### Crystals of space group Cmmm: computed Fermi velocity and density of states near the Fermi level

We look at 9 crystals of space group Cmmm in this table. The Fermi velocity and density of states near the Fermi level were calculated with revPBE, using FLEUR. We did not relax the structures with the same method. That step was done with PBEsol.

```
crystal  mean Fermi velocity (×10⁵ m/s)  DOS within 0.2 eV of the Fermi level (states/eV per atom)
NbW3                              7.489                                                       0.41
AgIr                              3.912                                                       1.03
CoCu3                             4.099                                                       0.66
WMo                               7.777                                                       0.54
CoAg3                             4.519                                                       0.71
Ti2SiGe                           3.799                                                       0.58
Ni3Pd                             2.484                                                       1.57
AlAg                             10.234                                                       0.27
FeCo                              3.834                                                       0.82
```

In most cases a higher density of states near the Fermi level goes with a lower Fermi velocity. The tendency does not always hold. For AgIr the density of states near the Fermi level is 1.03 states/eV per atom, for Ti2SiGe it is 0.58 states/eV per atom. The Fermi velocity of AgIr is 3.912 ×10⁵ m/s, which is higher than the 3.799 ×10⁵ m/s of Ti2SiGe. The density of states near the Fermi level spans a range from 0.27 states/eV per atom for AlAg to 1.57 states/eV per atom for Ni3Pd.